Minimum optical phonon frequency, Young's modulus, elastic constant C11 and elastic constant C44 of crystals that contain antimony

The values in the table were obtained from PET-OMAD-S calculations in UPET and cover the minimum optical phonon frequency, Young's modulus, elastic constant C11 and elastic constant C44 of 18 crystals that contain antimony.

| crystal | min. optical phonon at Γ (cm⁻¹) | Young's modulus (GPa) | C11 (GPa) | C44 (GPa) |
|---|---|---|---|---|
| Ba2SbCl (R-3m) | 71 | 32.50 | 46.40 | 16.3 |
| Ga2In4Sb5N (P3m1) | 23 | 35.85 | 57.78 | 17.4 |
| SrMgCuSb2 (P3m1) | 58 | 37.72 | 63.59 | 20.8 |
| Sn2SbI (P-6m2) | 49 | 41.49 | 45.35 | 22.8 |
| GaHgSbTe (R3m) | 24 | 48.40 | 67.95 | 17.1 |
| In5Sb4P (R3m) | 26 | 52.90 | 74.44 | 18.0 |
| AlIn3Sb4 (I-42m) | 43 | 56.23 | 61.98 | 28.9 |
| Al2Ga2InSb5 (R3m) | 28 | 64.44 | 86.58 | 22.0 |
| BeSnSb2 (I-42d) | 56 | 65.56 | 74.48 | 33.2 |
| AlGa3Sb4 (R3m) | 36 | 68.28 | 89.49 | 23.7 |
| Ga5Sb4P (R3m) | 32 | 70.26 | 93.18 | 24.3 |
| Al3Ga2Sb4As (R3m) | 33 | 71.31 | 94.89 | 24.9 |
| Al5Sb4P (R3m) | 38 | 72.61 | 96.46 | 25.3 |
| Al2Ga4Sb3P3 (P3m1) | 32 | 76.78 | 97.11 | 26.6 |
| Al3SbAs2 (P3m1) | 53 | 82.97 | 107.56 | 29.8 |
| Al2Ga2SbAs3 (P-4m2) | 60 | 84.18 | 108.49 | 43.6 |
| Sc6AlB2Sb (P4/mmm) | 102 | 158.08 | 192.99 | 58.3 |
| B2SbAs (R3m) | 103 | 199.32 | 228.93 | 75.7 |

The elastic constant C11 and the Young's modulus mostly rose together: crystals with a higher elastic constant C11 generally showed a higher Young's modulus. Comparing Ga2In4Sb5N with Sn2SbI went against the tendency: the elastic constant C11 of Ga2In4Sb5N was higher (57.78 GPa against 45.35 GPa), yet its Young's modulus was lower (35.85 GPa against 41.49 GPa). Among the crystals in the table, 4 contain arsenic. Their mean elastic constant C11 came to 134.97 GPa, while the remaining crystals averaged 81.98 GPa. The elastic constant C11 decreased step by step along Al5Sb4P 96.46 GPa, Ga5Sb4P 93.18 GPa, In5Sb4P 74.44 GPa, where only one element changed, going down its group.